# Table of Fermi velocity, lattice parameter c and lattice parameter b for crystals of space group Pmm2 that contain germanium

This table contains 8 crystals of space group Pmm2 that contain germanium with their Fermi velocity, lattice parameter c and lattice parameter b, calculated with PBEsol in Quantum ESPRESSO.

| crystal | mean Fermi velocity (×10⁵ m/s) | c (Å) | b (Å) |
|---|---|---|---|
| ZrTiSiGe | 3.682 | 4.59 | 3.820 |
| TaVGe2 | 4.404 | 4.92 | 4.021 |
| CoPdGe2 | 2.971 | 5.05 | 3.370 |
| TiTaGe2 | 5.739 | 5.16 | 4.208 |
| TiPdGe2 | 3.648 | 5.40 | 3.664 |
| TaNbGe2 | 6.314 | 5.49 | 4.112 |
| SnGeSiC | 8.125 | 5.64 | 4.039 |
| SiGe2Sn | 10.355 | 5.85 | 4.141 |

Of all entries, SiGe2Sn has the highest Fermi velocity, at 10.355 ×10⁵ m/s, and CoPdGe2 the lowest, at 2.971 ×10⁵ m/s. Crystals with a higher Fermi velocity tend to have a larger lattice parameter b. SnGeSiC and TiTaGe2 do not follow this tendency. The Fermi velocity of SnGeSiC is higher (8.125 ×10⁵ m/s vs. 5.739 ×10⁵ m/s), yet its lattice parameter b is smaller than that of TiTaGe2 (4.039 Å vs. 4.208 Å). Mean Fermi velocity: 7.387 ×10⁵ m/s for the 3 crystals that contain silicon, 4.615 ×10⁵ m/s for the rest.